## Effective electron mass, formation energy and transverse speed of sound across crystals that contain yttrium

Calculated effective electron mass, formation energy and transverse speed of sound for 10 crystals that contain yttrium. Method: PBEsol. Code: unnamed code.

```
crystal           electron mass (mₑ)  formation energy (eV/atom)  transverse speed of sound (km/s)
YGaInN3 (P3m1)                 0.148                     -0.5339                              3.07
YScAlGaN4 (Pm)                 0.306                     -1.2652                              2.99
YBiO4 (C2/c)                   0.311                     -2.0885                              2.77
YSc2In2N5 (C2/m)               0.479                     -1.0900                              4.12
Y2Mn2O7 (Fd-3m)                0.856                     -2.6955                              4.54
YIn4N5 (C2/m)                  0.094                     -0.2446                              3.49
YAlCO (P6_3mc)                 0.470                     -1.6912                              4.78
YTaO4 (P2_1)                   1.394                     -3.2776                              3.32
Y3In2N5 (Immm)                 0.144                     -1.0167                              3.88
Y3Sc2GaN6 (C2/m)               0.248                     -1.5253                              4.38
```

Formation energy and effective electron mass tend to move in opposite directions here. There are exceptions. Compare YSc2In2N5 and YBiO4. YSc2In2N5 has the higher formation energy, -1.0900 eV/atom against -2.0885 eV/atom. But its effective electron mass is larger, 0.479 mₑ against 0.311 mₑ. For formation energy, YIn4N5 is at the top with -0.2446 eV/atom and YTaO4 at the bottom with -3.2776 eV/atom. Mean formation energy for the 4 crystals that contain oxygen: -2.4382 eV/atom. For the rest: -0.9460 eV/atom.